Films that contain silicon: density of states near the Fermi level and maximum atomic spin moment

Here are 10 films that contain silicon, each with its density of states near the Fermi level and maximum atomic spin moment as calculated by PBEsol. The calculations were run in VASP 6.6.1. Before these calculations, each structure was relaxed with another method, PBE.

```
crystal          crystal structure                    film  DOS within 0.2 eV of the Fermi level (states/eV per atom)  max. spin moment of an atom (μB)
TiPtSi2(010)                     –  7 Å, Ti at the surface                                                       0.73                               0.0
CoPtSi2(010)                     –  7 Å, Co at the surface                                                       0.62                               0.1
HfCoNiSi2(100)               I-4m2                   5.6 Å                                                       0.96                               0.2
CoSi(110)                CsCl type                   5.9 Å                                                       0.66                               0.2
LaCeAl2Si2(010)               Imm2                   4.3 Å                                                       1.63                               0.9
FeSi(10-10)              NiAs type                   7.2 Å                                                       0.94                               1.0
Fe3Si(110)                   Fm-3m                   5.9 Å                                                       0.98                               2.6
MnSi(001)                    P2_13                   4.5 Å                                                       0.66                               2.8
Mn2SiGe(001)                  P2_1                  13.8 Å                                                       0.76                               2.8
MnAlNiSi(110)                F-43m                   8.0 Å                                                       0.42                               3.1
```

Of all the crystals in the table, MnAlNiSi(110) has the largest maximum atomic spin moment, at 3.1 μB, and TiPtSi2(010) has the smallest, at 0.0 μB. Knowing the density of states near the Fermi level of a crystal here tells us little about its maximum atomic spin moment. The 3 crystals that contain manganese have a mean maximum atomic spin moment of 2.9 μB, while the rest average 0.7 μB.